We used GPAW with r2SCAN to calculate the minimum direct gap and ionisation energy of 7 sheets that contain selenium. The table shows what came out. All crystal structures come from an earlier relaxation with PBE+D3(BJ).

| crystal | form | minimum direct gap (eV) | ionisation energy (eV) |
|---|---|---|---|
| MoSe2 | 4 layers | 1.6 | 5.14 |
| GaSe | 3 layers | 1.8 | 5.58 |
| PtSe2 | turned 180°, Se over Se | 1.2 | 5.63 |
| HfSe2 | 2 layers | 1.7 | 5.80 |
| InSe | parallel, Se over a hollow | 1.5 | 5.91 |
| HfSnSe4 | 2 layers | 1.2 | 6.06 |
| SnSe2 | parallel, Se over Sn | 1.1 | 6.26 |

Crystals with a larger minimum direct gap mostly have a lower ionisation energy. This does not hold for InSe and PtSe2, though: the minimum direct gap of InSe is larger (1.5 eV compared with 1.2 eV), yet its ionisation energy is higher than that of PtSe2 (5.91 eV compared with 5.63 eV). Of all the crystals in the table, SnSe2 has the highest ionisation energy (6.26 eV) and MoSe2 the lowest (5.14 eV).